Results for crystals of space group Amm2: mean nearest-neighbour distance, density and formation energy

The values below were calculated, not measured. They cover mean nearest-neighbour distance, density and formation energy for 14 crystals of space group Amm2 and were obtained with PET-OMAD-S in UPET 0.3.1.

```
crystal,mean nearest-neighbour distance (Å),density (g/cm³),formation energy (eV/atom)
ZrTi2WN2,2.062,8.605,-1.1835
Si5Pb3,2.493,5.960,0.3561
Cu3AgPt2,2.614,14.101,-0.0363
InAgSn,2.976,8.415,-0.0063
PtPN3,1.703,5.574,0.2465
WMoSi2Ge2,2.623,9.454,-0.3116
In4Sb3N,2.493,6.054,0.1439
TiNbCu4,2.569,8.287,0.0191
WMoSi3Ge,2.604,8.823,-0.4096
Ti3Ta3Si4,2.495,8.804,-0.7988
Ga5In3As8,2.492,5.427,-0.2526
In4As3N,2.406,5.877,-0.0147
HfTi2NbSi8,2.507,5.622,-0.6344
HfNbSi4,2.532,6.965,-0.5993
```

A tendency showed between density and mean nearest-neighbour distance: the two mostly rose together. ZrTi2WN2 and HfTi2NbSi8 did not fit the tendency. ZrTi2WN2 had the higher density, 8.605 g/cm³ against 5.622 g/cm³, and still the smaller mean nearest-neighbour distance, 2.062 Å against 2.507 Å. The tendency also failed for WMoSi3Ge compared with InAgSn: the density was 8.823 g/cm³ for WMoSi3Ge and 8.415 g/cm³ for InAgSn, so WMoSi3Ge had the higher density, but the mean nearest-neighbour distance of WMoSi3Ge (2.604 Å) was smaller than that of InAgSn (2.976 Å). The largest mean nearest-neighbour distance was found for InAgSn, at 2.976 Å. The smallest mean nearest-neighbour distance was that of PtPN3, at 1.703 Å.

Calculations of this kind do not show whether all of these crystals can be made, and some of them exist only on paper.